## Computed density and mean nearest-neighbour distance in crystals of space group I-4

I ran PET-MAD-S 1.6 calculations in UPET 0.3.1 for 15 crystals of space group I-4, and the table gives the resulting density and mean nearest-neighbour distance.

| crystal | density (g/cm³) | mean nearest-neighbour distance (Å) |
|---|---|---|
| Ga5Sb4As | 5.5 | 2.566 |
| Ti2VAlO8 | 4.5 | 1.803 |
| Ga2CuAuS4 | 5.5 | 2.320 |
| Si9C | 2.5 | 2.131 |
| Cu2HgSiS4 | 5.2 | 2.245 |
| Ga2HgSe4 | 5.9 | 2.462 |
| ZnCdCl4 | 3.1 | 2.308 |
| NaLiAsPN4 | 3.7 | 1.817 |
| MgZnSiSnN4 | 5.1 | 1.876 |
| Ga5Sb4N | 5.8 | 2.315 |
| HfZnCu2Se4 | 6.2 | 2.440 |
| Ga5Sb4P | 5.3 | 2.519 |
| MgSO4 | 2.0 | 1.551 |
| LiLaW2O8 | 6.6 | 1.899 |
| LiH2N | 1.2 | 1.283 |

- There was a general tendency for a higher density to go with a larger mean nearest-neighbour distance.
- One exception was LiLaW2O8: its density was higher than that of Ga5Sb4P (6.6 g/cm³ against 5.3 g/cm³), yet its mean nearest-neighbour distance was smaller (1.899 Å against 2.519 Å).
- The mean nearest-neighbour distance ranged from 1.283 Å for LiH2N up to 2.566 Å for Ga5Sb4As.
- Down one group, the mean nearest-neighbour distance increased at each step, as the series Ga5Sb4N 2.315 Å, Ga5Sb4P 2.519 Å, Ga5Sb4As 2.566 Å showed.